This table holds the volume per atom, minimum direct gap and lattice parameter c of 8 crystals with the wurtzite structure, calculated with MS2 in GPAW.

| crystal | volume per atom (Å³) | minimum direct gap (eV) | c (Å) |
|---|---|---|---|
| AlN | 10.461 | 4.6 | 4.9905 |
| GaN | 11.829 | 1.8 | 5.2448 |
| GaP | 20.721 | 1.8 | 6.3797 |
| GaAs | 22.969 | 0.8 | 6.6036 |
| AlAs | 22.976 | 2.3 | 6.5944 |
| SiSn | 27.062 | 0.6 | 6.9748 |
| GaSb | 28.461 | 0.3 | 7.0900 |
| AlSb | 29.265 | 1.5 | 7.1524 |

AlSb has the largest volume per atom in the table, 29.265 Å³, and AlN has the smallest volume per atom, 10.461 Å³. On the whole, the volume per atom is larger where the lattice parameter c is larger. An exception is GaAs: its lattice parameter c is larger than that of AlAs (6.6036 Å against 6.5944 Å), yet its volume per atom is smaller (22.969 Å³ against 22.976 Å³). Going down the group in the series GaN 11.829 Å³, GaP 20.721 Å³, GaAs 22.969 Å³, GaSb 28.461 Å³, the volume per atom rises at every step.